# Crystals of space group R-3: calculated band gaps

Using GPAW 26.7.0 with LDA, we computed the band gaps of 13 crystals of space group R-3, and the table reports the results. The geometries were taken from a preceding relaxation with r2SCAN. The column for the mean atomic mass is derived from the formula rather than from the calculations.

\begin{tabular}{lrr}
\hline
crystal & band gap (eV) & mean atomic mass (u) \\
\hline
WSeO6 & 1.44 & 44.85 \\
PdPt3Te8 & 0.00 & 142.71 \\
Ca3WO6 & 3.30 & 40.01 \\
La3Ir2 & 0.00 & 160.23 \\
TiZnBr6 & 1.03 & 74.08 \\
Zr3Hf3AlSn & 0.00 & 119.35 \\
Ba2SrWO6 & 2.94 & 64.21 \\
CaTiO3 & 3.62 & 27.19 \\
TiZnCl6 & 1.66 & 40.74 \\
VAgO3 & 1.32 & 41.36 \\
TiZnF6 & 4.14 & 28.40 \\
Li3SbS3 & 2.08 & 34.11 \\
La3Pt2 & 0.00 & 161.38 \\
\hline
\end{tabular}

The band gap falls steadily through the series TiZnF6 4.14 eV, TiZnCl6 1.66 eV, TiZnBr6 1.03 eV, in which one element moves down its group. As a rule, though not without exceptions, the crystals with the higher mean atomic masses show the smaller band gaps. Compared with TiZnCl6, Ba2SrWO6 has a higher mean atomic mass (64.21 u versus 40.74 u) but a band gap that is larger (2.94 eV versus 1.66 eV), contrary to the general tendency.